### Minimum optical phonon frequency, Poisson's ratio and elastic constant C33 of crystals of space group P4mm

For 14 crystals of space group P4mm, the minimum optical phonon frequency, Poisson's ratio and elastic constant C33 were calculated with PET-MAD-S 1.6, using UPET. The results are given in the following table.

<table>
<tr><th>crystal</th><th>min. optical phonon at Γ (cm⁻¹)</th><th>Poisson's ratio</th><th>C33 (GPa)</th></tr>
<tr><td>Zr2Ge2PBr</td><td>110.78</td><td>0.241</td><td>173.72</td></tr>
<tr><td>TiAlIrRu</td><td>128.69</td><td>0.260</td><td>394.03</td></tr>
<tr><td>ZnIrRuSn</td><td>101.81</td><td>0.301</td><td>314.20</td></tr>
<tr><td>K2Ag2TeSe</td><td>38.30</td><td>0.291</td><td>43.90</td></tr>
<tr><td>Cs2Mg2SbP</td><td>54.99</td><td>0.189</td><td>26.52</td></tr>
<tr><td>MoTeO6</td><td>-130.81</td><td>0.241</td><td>374.12</td></tr>
<tr><td>TiWGe2</td><td>124.30</td><td>0.252</td><td>353.56</td></tr>
<tr><td>Ca4InBi</td><td>59.94</td><td>0.256</td><td>67.05</td></tr>
<tr><td>PtRhRu2</td><td>103.99</td><td>0.270</td><td>396.18</td></tr>
<tr><td>Nb2Ge2BiSb</td><td>95.50</td><td>0.209</td><td>222.18</td></tr>
<tr><td>Ti3Al11W2</td><td>67.88</td><td>0.290</td><td>217.48</td></tr>
<tr><td>NbWSi2Ge2</td><td>130.64</td><td>0.157</td><td>409.77</td></tr>
<tr><td>Ca4AlBi</td><td>72.24</td><td>0.260</td><td>67.37</td></tr>
<tr><td>Na2Mg2SbP</td><td>73.95</td><td>0.268</td><td>38.60</td></tr>
</table>

The Poisson's ratio ranges from 0.157 for NbWSi2Ge2 to 0.301 for ZnIrRuSn. The values of the Poisson's ratio and of the minimum optical phonon frequency appear unrelated in this table. Averaged over the 4 crystals that contain germanium, the Poisson's ratio is 0.215, against 0.263 for the remaining crystals.

Negative entries in the phonon frequency table are to be read as imaginary frequencies, and each one shows that the structure, as given, is not stable.